Crystals of space group P-4m2 and their elastic constant C11 and lattice parameter a

Below you will find 16 crystals of space group P-4m2. Their elastic constant C11 and lattice parameter a were computed with Stillinger-Weber in LAMMPS. The mean atomic mass in the table is not a calculated result. It follows directly from the formula.

```
crystal	mean atomic mass (u)	C11 (GPa)	a (Å)
Zn6SeS5	52.6	114.53	3.86
Zn2SeS	60.4	121.82	3.92
ZnHgS2	82.5	124.04	3.98
Zn3HgSe4	89.1	100.97	4.07
Zn2TeS	72.6	159.10	4.08
CdHgS2	94.3	110.68	4.13
ZnHgSe2	106.0	97.60	4.13
ZnHgTeS	106.4	99.04	4.15
Cd2SeS	84.0	107.59	4.20
Zn3CdTe2Se2	90.2	98.40	4.20
ZnCd2HgSe4	100.8	98.62	4.21
Zn6Te5Se	92.4	89.42	4.25
HgCdSe2	117.7	88.18	4.29
Cd2TeS	96.1	79.16	4.32
Hg2TeS	140.2	68.72	4.32
Hg2TeSe	151.9	69.29	4.43
```

On the whole, a higher elastic constant C11 goes with a smaller lattice parameter a in this table. Expect some exceptions. Compare Zn2TeS with Zn6SeS5: Zn2TeS has a higher elastic constant C11 (159.10 GPa versus 114.53 GPa), and still its lattice parameter a of 4.08 Å is larger than the 3.86 Å of Zn6SeS5. A further counterexample: Cd2SeS has a higher elastic constant C11 than ZnHgSe2 (107.59 GPa and 97.60 GPa), yet the lattice parameter a of Cd2SeS is larger, at 4.20 Å against 4.13 Å for ZnHgSe2. The series Zn2TeS 159.10 GPa, Cd2TeS 79.16 GPa, Hg2TeS 68.72 GPa shows a steady drop in elastic constant C11 as one element moves down its group. The mean elastic constant C11 is 110.35 GPa for the 10 crystals that contain zinc and 87.27 GPa for all others.